# Calculated defect formation energy and maximum shift of a host atom for point defects in crystals that contain cobalt

We start from a table of 16 point defects in crystals that contain cobalt. The columns give the defect formation energy and maximum shift of a host atom, which were obtained from PET-OMat-S calculations run in UPET 0.3.1.

| crystal | crystal structure | defect | defect formation energy (eV) | max. shift of a host atom (Å) |
|---|---|---|---|---|
| V2Co3Si4 | P-3m1 | Si interstitial, cell of 37 atoms | -1.8 | 2.3 |
| Na2MnCoAs2 | P-4m2 | Na interstitial, cell of 25 atoms | 1.6 | 0.4 |
| FeCo2Ge | Heusler | Ge vacancy, cell of 31 atoms | 1.9 | 0.1 |
| NbCo2 | cubic Laves | Co-on-Nb antisite, cell of 24 atoms | 0.8 | 0.2 |
| La3Co4Sn13 | Pm-3n | Sn-on-Co antisite, cell of 40 atoms | 2.3 | 0.3 |
| HfCo2 | cubic Laves | H interstitial, cell of 25 atoms | 0.2 | 0.1 |
| TaCo3Ni3Mo | Amm2 | Ta-on-Co antisite (site 1 of 2), cell of 32 atoms | 1.2 | 0.2 |
| Al2CoNi | P2_1 | Al-on-Ni antisite, cell of 32 atoms | 0.6 | 0.1 |
| Co3Au | Cu3Au type | Au vacancy, cell of 31 atoms | 2.4 | 0.1 |
| Fe2Co3Pt3 | P-4m2 | Fe-on-Co antisite (next to 4 Co, 4 Fe and 4 Pt), cell of 32 atoms | 0.0 | 0.0 |
| Fe6Co5Ni | Pmmm | Co vacancy (site 2 of 3), cell of 23 atoms | 1.5 | 0.1 |
| Co | fcc | N interstitial, cell of 28 atoms | 0.3 | 0.1 |
| Nb2Co9W | R3m | Co vacancy (site 3 of 3), cell of 35 atoms | 1.9 | 0.1 |
| Co3NiSi8 | Pmmm | Si vacancy (next to 4 Co), cell of 23 atoms | 2.0 | 0.2 |
| Co3IrSi4 | R3 | Co vacancy, cell of 31 atoms | 1.2 | 0.1 |
| CoNi | R-3m | Co vacancy, cell of 31 atoms | 1.6 | 0.0 |

There is no obvious tendency linking maximum shift of a host atom and defect formation energy among these crystals.

We treat the defects as neutral and take the energies for atoms exchanged with the pure elements.